We calculated the work function and density of states near the Fermi level of 11 films with (010) faces with optB88-vdW, using SIESTA, and collected the results in the table below. Before the calculations, each structure was relaxed with PBEsol.

```
crystal         crystal structure                    film  work function (eV)  DOS within 0.2 eV of the Fermi level (states/eV per atom)
Zr2HfTiN2(010)               Amm2                  11.4 Å                 2.8                                                        0.8
Al3Ni(010)                   Pnma                  11.0 Å                 3.8                                                        0.3
Al2Cu2Sn(010)                   –  9 Å, Sn at the surface                 4.2                                                        0.4
NbWSi3Ge(010)                Amm2                   9.2 Å                 4.2                                                        0.6
WMoSi4(010)                  Cmmm                  15.7 Å                 4.5                                                        0.3
TaNbAsP(010)                 Imm2                   8.5 Å                 4.5                                                        0.7
CoPtSiGe(010)              Pmc2_1                   6.0 Å                 4.6                                                        0.5
NiPtSiGe(010)              P2_1/m                   3.5 Å                 4.6                                                        0.4
Al3Cu2Ir(010)                Cmmm                  12.5 Å                 4.8                                                        0.3
NiCu5(010)                   Cmmm                  21.2 Å                 4.8                                                        0.4
NbWO4(010)                   Cmmm                  14.1 Å                 5.1                                                        0.5
```

NbWO4(010) has the largest work function in the table, at 5.1 eV. Zr2HfTiN2(010) has the smallest work function, at 2.8 eV. In this set, the work function and the density of states near the Fermi level seem to vary independently of each other.